# Calculated minimum direct gaps of crystals that contain aluminium

Using VASP at the revPBE+D3(BJ) level, we obtained the minimum direct gaps of 7 crystals that contain aluminium, as listed below. Each structure had been relaxed with PBEsol before the present calculations. The mean atomic mass is not a calculated quantity but follows directly from the chemical formula.

```
crystal           mean atomic mass (u)  minimum direct gap (eV)
AlGa4As5 (Imm2)                   68.0                    0.762
Al3Ga2InAs6 (Cm)                  65.4                    0.751
AlGa2InS6 (R3)                    47.4                    1.285
Al4SbAsP2 (R3m)                   45.8                    0.767
Al5As3P2 (Cm)                     42.2                    1.880
AlGa2InO6 (R3)                    37.7                    2.865
GaAlN2 (P3m1)                     31.2                    2.778
```

- There is a clear tendency for the minimum direct gap to be smaller in crystals whose mean atomic mass is higher.
- One departure from this trend involves AlGa4As5 and Al3Ga2InAs6: although the mean atomic mass of AlGa4As5 is higher (68.0 u versus 65.4 u), its minimum direct gap, 0.762 eV, is larger than that of Al3Ga2InAs6, 0.751 eV.
- Among the crystals listed, the largest minimum direct gap is found for AlGa2InO6, at 2.865 eV, while Al3Ga2InAs6 has the smallest, at 0.751 eV.